The table below lists the density, density of states near the Fermi level and mean nearest-neighbour distance of 14 crystals of space group R-3m. All values were calculated with r2SCAN using the unnamed plane-wave code.

<table>
<tr><th>crystal</th><th>density (g/cm³)</th><th>DOS within 0.2 eV of the Fermi level (states/eV per atom)</th><th>mean nearest-neighbour distance (Å)</th></tr>
<tr><td>Ti5Al2C3</td><td>4.2</td><td>0.315</td><td>2.26</td></tr>
<tr><td>Zr2Nb3N5</td><td>7.9</td><td>0.417</td><td>2.23</td></tr>
<tr><td>Hf4NbN5</td><td>12.7</td><td>0.311</td><td>2.24</td></tr>
<tr><td>Hf3Nb2C5</td><td>10.9</td><td>0.278</td><td>2.28</td></tr>
<tr><td>Al2In2CoAu</td><td>7.7</td><td>0.490</td><td>2.53</td></tr>
<tr><td>Hf4VC5</td><td>11.7</td><td>0.254</td><td>2.26</td></tr>
<tr><td>Al2Tl2CoAu</td><td>9.5</td><td>0.510</td><td>2.57</td></tr>
<tr><td>Al4CoIr2</td><td>9.2</td><td>0.517</td><td>2.50</td></tr>
<tr><td>W3Mo2</td><td>15.6</td><td>0.434</td><td>2.74</td></tr>
<tr><td>InAuSn</td><td>9.8</td><td>0.339</td><td>2.85</td></tr>
<tr><td>Al2Ga2CoAu</td><td>7.5</td><td>0.486</td><td>2.41</td></tr>
<tr><td>Y4InAgHg2</td><td>8.0</td><td>0.747</td><td>3.15</td></tr>
<tr><td>Ni3Au3Sn2</td><td>12.9</td><td>0.435</td><td>2.60</td></tr>
<tr><td>Si3C2</td><td>3.1</td><td>0.223</td><td>1.95</td></tr>
</table>

- Crystals with a higher density of states near the Fermi level tend to have a larger mean nearest-neighbour distance as well.
- The tendency does not hold for Al4CoIr2 and InAuSn. Here Al4CoIr2 has the higher density of states near the Fermi level (0.517 states/eV per atom, against 0.339 states/eV per atom for InAuSn), but its mean nearest-neighbour distance, 2.50 Å, is smaller than the 2.85 Å found for InAuSn.
- Another deviation is observed for Zr2Nb3N5 and Hf3Nb2C5. Of the two, the higher density of states near the Fermi level belongs to Zr2Nb3N5, at 0.417 states/eV per atom against 0.278 states/eV per atom, whereas the mean nearest-neighbour distance of Zr2Nb3N5 is smaller, at 2.23 Å against 2.28 Å.